# Table of mean nearest-neighbour distance, surface energy, electron affinity and band gap for films with (110) faces

The mean nearest-neighbour distance, surface energy, electron affinity and band gap given here for 8 films with (110) faces are calculated values (PBEsol, GPAW).

| crystal | crystal structure | film | mean nearest-neighbour distance (Å) | surface energy (J/m²) | electron affinity (eV) | band gap (eV) |
|---|---|---|---|---|---|---|
| BaTe(110) | rock salt | 4.9 Å | 3.29 | 0.5 | 2.2 | 2.28 |
| KCl(110) | CsCl type | 15.9 Å | 3.21 | 0.2 | 1.2 | 4.40 |
| MgTe2(110) | Pa-3 | 7.4 Å | 2.79 | 0.5 | 3.9 | 0.91 |
| CdGeP2(110) | I-42d | 4.0 Å | 2.31 | 0.6 | 4.4 | 1.23 |
| ZnS(110) | zinc blende | 3.8 Å | 2.24 | 0.4 | 3.3 | 2.82 |
| AlCuS2(110) | I-42d | 5.6 Å | 2.22 | 0.6 | 4.7 | 1.01 |
| InN(110) | zinc blende | 14.1 Å | 2.13 | 1.5 | 4.9 | 0.31 |
| NaNO2(110) | Imm2 | 14.8 Å | 1.55 | 0.1 | 3.3 | 2.39 |

For most pairs of crystals in the table, the one with the larger electron affinity has the smaller band gap. Compared with BaTe(110), ZnS(110) has a larger electron affinity (3.3 eV against 2.2 eV) and nevertheless a larger band gap (2.82 eV against 2.28 eV). The largest electron affinity in the table is found for InN(110), with 4.9 eV. The smallest electron affinity is that of KCl(110), with 1.2 eV.